Crystals that contain zinc, calculated minimum optical phonon frequency and c-axis lattice thermal conductivity at 300 K

Unnamed-code calculations with r2SCAN provided the minimum optical phonon frequency and c-axis lattice thermal conductivity at 300 K of the 13 crystals that contain zinc in the table. The mean atomic mass is not a result of the calculations. It follows from the chemical formula.

```
crystal,structure,min. optical phonon at Γ (cm⁻¹),mean atomic mass (u),c-axis lattice thermal conductivity at 300 K (W/(m K))
ZnCu2GeS4,I-4,80.75,49.2,8.7
Zn3HgSeS3,R3m,44.09,71.5,4.0
Mg3ZnGe2O8,R-3m,146.40,29.4,18.4
ZnCd2Te3,P3m1,27.34,112.2,4.6
Zn5CdSe2S4,P3m1,31.38,60.5,6.7
MgZn4O5,I-4m2,89.48,36.6,24.1
ZnBeS2,I-42d,117.29,34.6,19.4
Zn3Be2SeS4,I-4m2,73.97,42.1,15.3
Zn2GaIn3O8,R-3m,81.56,48.1,14.7
Zn5HgSe2S4,P3m1,24.12,67.8,1.0
Zn2GeSnAs4,I-4,69.81,77.7,16.2
ZnCd3Se4,P3m1,28.39,89.8,4.6
Mg2ZnCdTe4,P3m1,25.73,92.1,4.1
```

The highest and lowest values of the minimum optical phonon frequency are those of Mg3ZnGe2O8 (146.40 cm⁻¹) and Zn5HgSe2S4 (24.12 cm⁻¹). A higher minimum optical phonon frequency tends to accompany a higher c-axis lattice thermal conductivity at 300 K, though not in every case. Zn3HgSeS3 and ZnCd2Te3 are one exception. Zn3HgSeS3 has the higher minimum optical phonon frequency of the two, 44.09 cm⁻¹ compared with 27.34 cm⁻¹, while its c-axis lattice thermal conductivity at 300 K, 4.0 W/(m K), is lower than that of ZnCd2Te3, 4.6 W/(m K). Averaged over the 3 crystals that contain oxygen, the minimum optical phonon frequency is 105.81 cm⁻¹. Over the other crystals it is 52.29 cm⁻¹.